Calculated electron affinity, band gap and mean nearest-neighbour distance of films that contain oxygen

We start with 17 films that contain oxygen. Their electron affinity, band gap and mean nearest-neighbour distance were calculated with PBE in SIESTA, and the table shows the results.

| crystal | crystal structure | film | electron affinity (eV) | band gap (eV) | mean nearest-neighbour distance (Å) |
|---|---|---|---|---|---|
| Na2Li8O5(111) | – | 13 Å, Na at the surface | 0.360 | 0.61 | 2.013 |
| Na2O(111) | antifluorite | 12.8 Å | 1.026 | 1.73 | 2.434 |
| Ba2SnO4(001) | I4/mmm | 19.9 Å | 1.117 | 2.17 | 2.282 |
| YOF(0001) | R-3m | 12.5 Å | 1.545 | 4.55 | 2.326 |
| MgO(001) | rock salt | 4.2 Å | 1.583 | 3.57 | 2.132 |
| HfO2(001) | rutile | 6.4 Å | 2.010 | 4.25 | 1.954 |
| ZrO2(110) | I4_1/amd | 5.7 Å | 2.760 | 3.82 | 1.979 |
| Sc2BiBrO4(101) | P4/mmm | 3.6 Å | 3.413 | 2.29 | 2.112 |
| Sc2O3(0001) | – | 7 Å, O at the surface | 3.570 | 4.76 | 2.031 |
| TiO2(001) | P4_2/mnm | 5.9 Å | 3.943 | 2.66 | 1.801 |
| HfTiO4(100) | P-42_1m | 4.8 Å | 3.980 | 3.56 | 1.868 |
| Ta2O5(010) | Cmmm | 13.0 Å | 4.450 | 0.88 | 1.941 |
| ZnO(11-20) | wurtzite | 9.9 Å | 4.481 | 1.48 | 1.951 |
| MgZn2O3(001) | Immm | 9.0 Å | 4.716 | 0.68 | 2.075 |
| SiO2(0001) | P3_121 | 9.1 Å | 4.751 | 3.64 | 1.614 |
| IrWO4(100) | P-42_1m | 9.2 Å | 5.049 | 0.22 | 1.919 |
| Si2Sn3O10(001) | – | 8 Å, Si at the surface | 7.557 | 0.15 | 1.837 |

The mean nearest-neighbour distance ranges from 1.614 Å for SiO2(0001) up to 2.434 Å for Na2O(111). Crystals with a larger electron affinity tend to have a smaller mean nearest-neighbour distance, although the trend is not strict. Not every pair follows this pattern. Compare MgO(001) and Na2Li8O5(111): MgO(001) has the larger electron affinity, 1.583 eV to 0.360 eV, and still its mean nearest-neighbour distance, 2.132 Å, is larger than the 2.013 Å of Na2Li8O5(111). Comparing MgZn2O3(001) with HfO2(001) gives another counterexample. The electron affinity of MgZn2O3(001), at 4.716 eV, is larger than the 2.010 eV of HfO2(001), whereas its mean nearest-neighbour distance, at 2.075 Å, is larger than the 1.954 Å found for HfO2(001). In electron affinity, MgZn2O3(001) and SiO2(0001) hardly differ (4.716 eV and 4.751 eV). In mean nearest-neighbour distance, on the other hand, they are clearly different (2.075 Å and 1.614 Å).